# Calculated minimum direct gap, minimum optical phonon frequency and maximum zone-centre phonon frequency without LO shift of crystals that contain lanthanum

The minimum direct gap, minimum optical phonon frequency and maximum zone-centre phonon frequency without LO shift of the 7 crystals that contain lanthanum in the following table are calculated values, obtained with LDA as implemented in CP2K.

| crystal | structure | minimum direct gap (eV) | min. optical phonon at Γ (cm⁻¹) | max. phonon at Γ, no LO shift (cm⁻¹) |
|---|---|---|---|---|
| LaTi2CuO6 | P4/mmm | 1.318 | -132 | 818.4 |
| LaAgO2 | R-3m | 2.904 | 87 | 605.6 |
| La2SO2 | P-3m1 | 3.362 | 110 | 415.9 |
| La2I3F3 | Amm2 | 2.447 | -51 | 333.8 |
| LaYS3 | P3m1 | 1.877 | 87 | 299.2 |
| La2I3Br3 | Amm2 | 1.703 | 52 | 165.1 |
| CsLaTe2 | R-3m | 1.807 | 57 | 145.5 |

In general, a larger minimum direct gap goes along with a higher minimum optical phonon frequency in this set. This is not without exceptions. La2I3F3, whose minimum direct gap of 2.447 eV is larger than that of CsLaTe2 (1.807 eV), has a minimum optical phonon frequency of -51 cm⁻¹, which is lower than the 57 cm⁻¹ of CsLaTe2. Among the entries, La2SO2 has the largest minimum direct gap at 3.362 eV, while LaTi2CuO6 has the smallest, at 1.318 eV. In the phonon table, negative frequencies stand for imaginary modes, and their presence means that the structure is not stable in the form given here.